**Gallium-doped crystals that contain oxygen: substitution energy, change in volume per atom and distance to the site's neighbours**

We calculated the substitution energy, change in volume per atom and distance to the site's neighbours of 6 gallium-doped crystals that contain oxygen with PBEsol in VASP, and the table summarizes the results.

```
crystal,crystal structure,defect,substitution energy (eV),change in volume (%),mean distance to neighbours (Å)
MgZnCd2O4,P3m1,"Ga-doped, cell of 32 atoms",-2.2,-1.7,1.8760
MgZn4CdO6,Pmm2,"Ga-doped, cell of 24 atoms",-0.7,0.6,1.8865
MgZnO2,Cm,"Ga-doped, −1.5% biaxial strain in the (10-10) plane, cell of 36 atoms",-0.1,0.5,1.8828
Si2GeSnO8,Immm,"Ga-doped, cell of 48 atoms",0.3,-1.2,1.9447
CdGeO3,R-3c,"Ga-doped, cell of 40 atoms",1.0,0.8,1.9873
SiGeO4,P-42_1m,"Ga-doped, cell of 24 atoms",1.2,1.0,1.9379
```

Crystals with a higher substitution energy mostly have a larger distance to the site's neighbours as well, though this is a tendency and not a strict rule. Compare Ga-doped MgZnO2 with Ga-doped MgZn4CdO6. Although Ga-doped MgZnO2 has the higher substitution energy (−0.1 eV versus −0.7 eV), its distance to the site's neighbours of 1.8828 Å is smaller than the 1.8865 Å of Ga-doped MgZn4CdO6. Of all the crystals listed, Ga-doped CdGeO3 has the largest distance to the site's neighbours, at 1.9873 Å. The smallest value belongs to Ga-doped MgZnCd2O4, at 1.8760 Å. If we separate out the 3 crystals that contain germanium, their mean distance to the site's neighbours comes to 1.9566 Å, against 1.8818 Å for the rest.